### The surface energy and mean nearest-neighbour distance of films with (110) faces that contain rhodium

For 14 films with (110) faces that contain rhodium, the surface energy and mean nearest-neighbour distance were calculated with PBEsol, using VASP. The table collects the results.

| crystal | crystal structure | film | surface energy (J/m²) | mean nearest-neighbour distance (Å) |
|---|---|---|---|---|
| Al3Rh(110) | P4/mmm | 6.0 Å | 1.67 | 2.59 |
| Rh(110) | fcc | 8.0 Å | 2.84 | 2.56 |
| Al4CoRh2Ru(110) | P4mm | 10.4 Å | 2.34 | 2.49 |
| LiAl2Rh(110) | Heusler | 8.5 Å | 1.47 | 2.56 |
| TiRhAs(110) | half-Heusler | 8.2 Å | 1.93 | 2.45 |
| RhPb(110) | CsCl type | 4.7 Å | 0.60 | 2.81 |
| Hf2VRh(110) | P4/mmm | 6.8 Å | 2.26 | 2.72 |
| TiAlCoRh(110) | P4mm | 4.2 Å | 1.99 | 2.42 |
| Al2NiRh(110) | P4/mmm | 4.1 Å | 1.98 | 2.47 |
| RhO2(110) | rutile | 12.7 Å | 1.40 | 1.94 |
| MgRh(110) | CsCl type | 13.1 Å | 1.72 | 2.65 |
| InRh(110) | CsCl type | 6.8 Å | 1.31 | 2.71 |
| YRh(110) | CsCl type | 9.6 Å | 1.42 | 2.83 |
| NbRh(110) | P4/mmm | 10.0 Å | 2.74 | 2.71 |

Knowing the surface energy of a crystal here says little about its mean nearest-neighbour distance.